**Band gap and electron affinity of films that contain tellurium**

We calculated the band gap and electron affinity of 9 films that contain tellurium. The method was rev-vdW-DF2, and the program was VASP. Before these calculations, all structures had been relaxed with PBEsol.

| crystal | crystal structure | film | band gap (eV) | electron affinity (eV) |
|---|---|---|---|---|
| Pb2TeS(110) | P4/mmm | 6.3 Å | 0.86 | 3.668 |
| PbTe(001) | rock salt | 12.9 Å | 1.04 | 3.688 |
| ZnTe(10-10) | wurtzite | 14.8 Å | 1.53 | 3.723 |
| InTlTe2(101) | I4/mcm | 8.1 Å | 0.83 | 4.125 |
| Ge3TeSeS(010) | Cm | 7.9 Å | 0.74 | 4.257 |
| Ge4Sn2Te3Se3(010) | Cm | 12.5 Å | 0.44 | 4.297 |
| LiSbTe2(100) | P-42_1m | 14.6 Å | 0.54 | 4.524 |
| In2TeS(100) | Pmn2_1 | 6.3 Å | 0.19 | 4.916 |
| TeSe5(100) | C2 | 21.1 Å | 0.46 | 5.182 |

Of all crystals here, TeSe5(100) has the largest electron affinity. Its value is 5.182 eV. The smallest electron affinity belongs to Pb2TeS(110), with 3.668 eV. The table shows a trend. When the electron affinity is larger, the band gap is mostly smaller. Among the departures from this tendency is ZnTe(10-10). Its electron affinity of 3.723 eV exceeds the 3.668 eV of Pb2TeS(110), whereas its band gap (1.53 eV) is larger than the 0.86 eV found for Pb2TeS(110). Pb2TeS(110) and ZnTe(10-10) are close in electron affinity, with 3.668 eV and 3.723 eV. In band gap they are far apart, at 0.86 eV and 1.53 eV.